**Computed densities of states near the Fermi level of selected crystals of three elements**

The table lists the densities of states near the Fermi level of 17 crystals of three elements, calculated with LDA in Quantum ESPRESSO. All calculations were performed on structures relaxed with PBEsol. The mean atomic mass follows directly from the formula of each crystal and is not a calculated result.

| crystal | structure | DOS within 0.2 eV of the Fermi level (states/eV per atom) | mean atomic mass (u) |
|---|---|---|---|
| GaInAu4 | C2 | 0.29 | 162.1 |
| AgAu2Sn | Pmm2 | 0.28 | 155.1 |
| In2NiAg | P3m1 | 0.52 | 99.1 |
| TaNbSe5 | Amm2 | 0.62 | 95.5 |
| Hf2Al3Cu | Cm | 0.37 | 83.6 |
| Cs2CoS2 | Ibam | 0.70 | 77.8 |
| Ni3PdGe4 | Pm | 0.30 | 71.6 |
| GeSn5C4 | R3m | 0.32 | 71.4 |
| Co5Ni4Pd | P3m1 | 1.03 | 63.6 |
| Fe4Co5Pd | Cmmm | 1.38 | 62.4 |
| Ga3AsN2 | P3m1 | 0.14 | 52.0 |
| Ni4Si3Ge | Pm | 0.27 | 49.0 |
| CoPd2Si6 | I4/mmm | 0.22 | 48.9 |
| VMn2Si | Heusler | 0.83 | 47.2 |
| Ti3VSi4 | Pm | 0.54 | 38.4 |
| LiSnO3 | P4mm | 0.69 | 34.7 |
| Ti2AlN | P6_3/mmc | 0.46 | 34.2 |

The density of states near the Fermi level is highest for Fe4Co5Pd, with 1.38 states/eV per atom, and lowest for Ga3AsN2, with 0.14 states/eV per atom. The mean atomic mass and the density of states near the Fermi level do not appear to be related in any clear way here. If the table is divided, the 4 crystals that contain cobalt give a mean density of states near the Fermi level of 0.83 states/eV per atom, and the others give 0.43 states/eV per atom.